**Point defects in crystals that contain oxygen: defect formation energy and maximum gap near the Fermi level**

What follows are the calculated defect formation energy and maximum gap near the Fermi level of 13 point defects in crystals that contain oxygen. The method was PBEsol, and the program was VASP.

| crystal | crystal structure | defect | defect formation energy (eV) | max. gap near the Fermi level (eV) |
|---|---|---|---|---|
| TiPbBi2O6 | R3 | Li interstitial, cell of 31 atoms | -0.65 | 0.840 |
| La2SO2 | C2/m | S vacancy, +1.2% biaxial strain in the (10-10) plane, cell of 29 atoms | 4.89 | 2.490 |
| ZrHfTi2O8 | Cm | O vacancy (site 2 of 8), cell of 35 atoms | 5.78 | 2.605 |
| Li6BrClO2 | P4/mmm | Cl-on-Br antisite, cell of 40 atoms | -0.42 | 4.481 |
| Mg2GeSnO6 | R3 | Sn-on-Mg antisite (site 2 of 2), cell of 40 atoms | 5.59 | 2.217 |
| TiO2 | P4_2/mnm | Ti vacancy, −1% biaxial strain in the (001) plane, cell of 47 atoms | 5.50 | 1.661 |
| MgZn2O3 | P3m1 | Zn-on-Mg antisite (site 1 of 2), cell of 36 atoms | 2.39 | 1.093 |
| ScAlGa2O6 | Cm | Li interstitial, cell of 31 atoms | 0.44 | 3.302 |
| HfTiO4 | P-42_1m | Hf-on-Ti antisite, cell of 24 atoms | -1.38 | 2.485 |
| AlBiO3 | R3c | Bi vacancy, cell of 39 atoms | 5.92 | 3.238 |
| HfSn3O8 | Cmmm | Sn vacancy (site 2 of 2), cell of 23 atoms | 11.80 | 2.210 |
| MgGeO3 | R-3 | O vacancy, cell of 39 atoms | 5.05 | 2.641 |
| SiGe3O8 | C2 | O vacancy (site 3 of 4), cell of 23 atoms | 3.12 | 3.881 |

The maximum gap near the Fermi level spans a range from 0.840 eV for the Li interstitial in TiPbBi2O6 to 4.481 eV for the Cl-on-Br antisite in Li6BrClO2. In this table, the defect formation energy and the maximum gap near the Fermi level show no clear relation. Crystals that contain titanium number 4 here. They have a mean maximum gap near the Fermi level of 1.898 eV, while the others have one of 2.839 eV. The defects carry no charge. Their energies refer to atoms exchanged with the pure elements.